Calculated maximum gap near the Fermi level and maximum atomic spin moment for point defects in crystals that contain chlorine

The table lists maximum gap near the Fermi level and maximum atomic spin moment for 10 point defects in crystals that contain chlorine. All values are calculated with HSE06@PBE in GPAW. Structures were relaxed beforehand with PBEsol.

| crystal | crystal structure | defect | max. gap near the Fermi level (eV) | max. spin moment of an atom (μB) |
|---|---|---|---|---|
| LiCl | R-3m | 6.25% S, +1% biaxial strain in the (111) plane | 5.058 | 0.4 |
| BaCl2 | Pnma | Cl vacancy (3-fold site), cell of 23 atoms | 4.861 | 0.0 |
| NaCl | rock salt | Cl vacancy, cell of 53 atoms | 4.692 | 0.0 |
| YClO | P4/nmm | Se-doped, −1.5% biaxial strain in the (001) plane, cell of 24 atoms | 4.075 | 0.3 |
| K4NaCl5 | I4/m | H interstitial, cell of 31 atoms | 3.799 | 0.2 |
| AlCl3 | – | 4.17% Se, sheet | 3.674 | 0.4 |
| CaCl2 | Pnnm | 12.5% S | 3.616 | 0.4 |
| CsCl | CsCl type | Cl interstitial, cell of 33 atoms | 3.582 | 0.2 |
| Rb2ICl | P4/mmm | Te-doped, cell of 32 atoms | 2.618 | 0.3 |
| Sr2NCl | R-3m | Sr vacancy, +1% biaxial strain in the (0001) plane, cell of 27 atoms | 1.984 | 0.2 |

Between maximum atomic spin moment and maximum gap near the Fermi level there is no clear trend in these data.